Computed lattice parameter b, density and formation energy for crystals of space group Pmma that contain platinum

I computed the lattice parameter b, density and formation energy for 8 crystals of space group Pmma that contain platinum with MACE-MPA-0, using MACE 0.3.16, and collect the results in the following table. The column of mean atomic mass needs no calculation, since the formula determines it.

```
crystal     b (Å)  density (g/cm³)  formation energy (eV/atom)  mean atomic mass (u)
TiPt        2.778           12.901                      -0.935                121.47
ZrPtGe2     3.858           10.104                      -0.615                107.89
Fe3Ni2Pt    3.677           10.757                      -0.109                 80.00
PdPt3SiGe   3.872           14.370                      -0.417                132.06
PtMo        2.722           15.893                      -0.333                145.52
CoPt        2.691           15.655                      -0.078                127.01
ZrPtSi2     3.715            8.599                      -0.689                 85.62
Fe2NiCuPt4  3.631           15.181                      -0.197                126.78
```

The lattice parameter b and the density tend to move in opposite directions: where the lattice parameter b is larger, the density is mostly lower. The tendency does not hold for PdPt3SiGe and Fe3Ni2Pt: although the lattice parameter b of PdPt3SiGe (3.872 Å) is larger than that of Fe3Ni2Pt (3.677 Å), the density of PdPt3SiGe (14.370 g/cm³) is higher than that of Fe3Ni2Pt (10.757 g/cm³). The lattice parameter b is nearly the same for Fe3Ni2Pt and Fe2NiCuPt4 (3.677 Å and 3.631 Å), yet their densities differ clearly: 10.757 g/cm³ and 15.181 g/cm³. Among these crystals, the lattice parameter b of PdPt3SiGe is largest, at 3.872 Å, while that of CoPt is smallest, at 2.691 Å.